# Point defects in crystals that contain lithium: distance to the site's neighbours, density of states near the Fermi level and change in volume per atom

Below are the distance to the site's neighbours, density of states near the Fermi level and change in volume per atom of 8 point defects in crystals that contain lithium. They were calculated, not measured. The method was PBE, and the program was Quantum ESPRESSO.

```
crystal,crystal structure,defect,mean distance to neighbours (Å),DOS within 0.4 eV of the Fermi level (states/eV per atom),change in volume (%)
LiYZrHf,P3m1,25% Ta,3.1604,1.094,-1.9
CaLi4CdGe2,R-3m,"In-doped, cell of 32 atoms",3.0154,0.250,-1.5
LiCuAu,Imma,12.5% Al,3.0683,0.328,-0.4
Li2AlPd,F-43m,"Zn-doped, cell of 32 atoms",2.6431,0.378,0.0
LiIn2Ru,Heusler,"Pb-doped, cell of 32 atoms",2.8349,0.514,0.7
LiCu2P2,I4/mmm,10% S,2.4128,0.198,1.2
LiNiO2,I4_1/amd,"Mg-doped, cell of 32 atoms",2.0366,0.362,1.3
LiOsO3,R-3c,"Bi-doped, cell of 40 atoms",2.2347,0.545,3.3
```

The largest distance to the site's neighbours in the table belongs to LiYZrHf with 25% Ta, with 3.1604 Å. The smallest belongs to Mg-doped LiNiO2, with 2.0366 Å. The distance to the site's neighbours and the change in volume per atom tend to move in opposite directions. This holds for most entries. LiCuAu with 12.5% Al and In-doped CaLi4CdGe2 go against this tendency. LiCuAu with 12.5% Al has the larger distance to the site's neighbours, 3.0683 Å against 3.0154 Å. Yet its change in volume per atom is larger, −0.4 % against −1.5 %.